## Crystals that contain cadmium: Poisson's ratio, elastic constant C44 and density of states near the Fermi level

These are my PBEsol results from VASP for 8 crystals that contain cadmium, listing the Poisson's ratio, elastic constant C44 and density of states near the Fermi level of each.

| crystal | structure | Poisson's ratio | C44 (GPa) | DOS within 0.2 eV of the Fermi level (states/eV per atom) |
|---|---|---|---|---|
| CdAg | CsCl type | 0.3990 | 58.30 | 0.250 |
| LiGaCdPt | F-43m | 0.3958 | 49.23 | 0.291 |
| LiCdAg2 | Heusler | 0.4244 | 38.64 | 0.300 |
| CdCu2Pb | Heusler | 0.4955 | 0.51 | 0.312 |
| Li2CdIr | F-43m | 0.3911 | 49.67 | 0.343 |
| SrGa2Cd2 | I4/mmm | 0.2533 | 35.59 | 0.349 |
| CdHgTeSe | R3m | 0.3610 | 12.16 | 0.506 |
| ZrCd3 | Cu3Au type | 0.3235 | 58.82 | 0.788 |

I see a tendency for a higher Poisson's ratio to come with a lower density of states near the Fermi level, with a few entries that don't follow it. One case that doesn't fit is CdCu2Pb compared with CdAg. The Poisson's ratio of CdCu2Pb is 0.4955 and that of CdAg is 0.3990, but the density of states near the Fermi level of CdCu2Pb (0.312 states/eV per atom) is higher than the 0.250 states/eV per atom of CdAg. ZrCd3 has the highest density of states near the Fermi level in the table at 0.788 states/eV per atom, and CdAg has the lowest density of states near the Fermi level at 0.250 states/eV per atom.